### Table of electron affinity and minimum direct gap for films with (11-20) faces

The table lists the electron affinity and minimum direct gap of 13 films with (11-20) faces, which we calculate with PBEsol in SIESTA 5.4.2. The crystal structures come from an earlier relaxation with PBE.

| crystal | crystal structure | film | electron affinity (eV) | minimum direct gap (eV) |
|---|---|---|---|---|
| MgZrN2(11-20) | R-3m | 9.7 Å | 2.350 | 1.570 |
| YAlO3(11-20) | R-3c | 10.6 Å | 2.453 | 3.989 |
| MgZrO3(11-20) | R3c | 10.7 Å | 2.635 | 3.842 |
| MgSiO3(11-20) | R3c | 9.8 Å | 3.137 | 3.299 |
| Mg4TeSe3(11-20) | R3m | 6.5 Å | 3.160 | 2.454 |
| MgZnO2(11-20) | R3m | 6.5 Å | 3.267 | 2.248 |
| CdHgAsI(11-20) | R3m | 4.6 Å | 3.308 | 2.408 |
| Si2GeSn(11-20) | R3m | 8.2 Å, H-capped | 3.431 | 1.118 |
| Al2In3As4P(11-20) | R3m | 4.2 Å | 3.506 | 1.935 |
| AlGaAsN(11-20) | R3m | 7.1 Å | 4.051 | 0.828 |
| Al5P3N2(11-20) | R3m | 5.4 Å | 4.569 | 0.611 |
| Cs2PtI3Cl3(11-20) | R3m | 16.1 Å | 4.666 | 1.069 |
| BeGeAs2(11-20) | R3m | 9.7 Å | 4.836 | 0.232 |

Crystals with a larger electron affinity mostly have a smaller minimum direct gap. The tendency does not hold for Mg4TeSe3(11-20) and MgZrN2(11-20). Although Mg4TeSe3(11-20) has the larger electron affinity of the two, 3.160 eV against 2.350 eV, its minimum direct gap of 2.454 eV is larger than the 1.570 eV of MgZrN2(11-20).